**Calculated density and mean nearest-neighbour distance of crystals of space group I4/mcm**

This table gathers calculated values of density and mean nearest-neighbour distance for 13 crystals of space group I4/mcm. The calculations used PET-MAD-S 1.6 and were run in UPET 0.3.1. We list the mean atomic mass for reference. It follows from the formula.

| crystal | mean atomic mass (u) | density (g/cm³) | mean nearest-neighbour distance (Å) |
|---|---|---|---|
| K3ZnH5 | 20.86 | 2.02 | 2.1379 |
| CsHF2 | 42.98 | 3.94 | 1.6237 |
| AlTlCl4 | 62.19 | 3.99 | 2.5103 |
| In2Ag | 112.50 | 8.30 | 2.9249 |
| SnPbO3 | 74.78 | 9.19 | 2.1750 |
| GaHgSe2 | 107.06 | 7.20 | 2.5713 |
| SrTiO3 | 36.70 | 5.12 | 2.0992 |
| ZnPbSe2 | 107.63 | 7.55 | 2.6843 |
| Al5Cu | 33.08 | 3.44 | 2.5628 |
| CsPbCl3 | 89.29 | 4.17 | 3.0052 |
| CsPbBr3 | 115.96 | 4.74 | 3.1437 |
| CsPbI3 | 144.16 | 4.86 | 3.3526 |
| RhPb2 | 172.44 | 12.82 | 2.9124 |

In this set, the mean nearest-neighbour distance spans 1.6237 Å (CsHF2) to 3.3526 Å (CsPbI3). Crystals with a larger mean nearest-neighbour distance tend to have a higher mean atomic mass as well. The trend does not hold for K3ZnH5 and CsHF2. Although K3ZnH5 has the larger mean nearest-neighbour distance (2.1379 Å versus 1.6237 Å), its mean atomic mass of 20.86 u is lower than the 42.98 u of CsHF2. We see the same departure for Al5Cu compared with SnPbO3. The mean nearest-neighbour distance is larger for Al5Cu (2.5628 Å against 2.1750 Å), yet the mean atomic mass is lower for Al5Cu (33.08 u against 74.78 u). In the series CsPbCl3 3.0052 Å, CsPbBr3 3.1437 Å, CsPbI3 3.3526 Å, only one element changes, moving down its group, and the mean nearest-neighbour distance increases every time.